## Elastic constant C44, density and elastic constant C11 computed for crystals of space group P-43m

The table below lists the elastic constant C44, density and elastic constant C11 of 10 crystals of space group P-43m, calculated with r2SCAN in GPAW.

| crystal | C44 (GPa) | density (g/cm³) | C11 (GPa) |
|---|---|---|---|
| Li3SbS4 | 3.78 | 1.94 | 25.01 |
| Ga4SbAs3 | 54.04 | 5.34 | 109.34 |
| Si7Sn | 70.88 | 3.00 | 147.43 |
| Al4SbAs3 | 52.69 | 3.86 | 107.92 |
| SiGe7 | 69.13 | 4.94 | 132.49 |
| Al4SbP3 | 58.21 | 2.97 | 121.16 |
| In4SbAs3 | 34.30 | 5.58 | 77.02 |
| Si7C | 96.67 | 2.49 | 196.53 |
| Ge5C3 | 130.00 | 5.75 | 248.44 |
| Li3SbTe4 | 2.44 | 3.44 | 13.13 |

Sorting the crystals by elastic constant C44 gives exactly the same order as sorting them by elastic constant C11.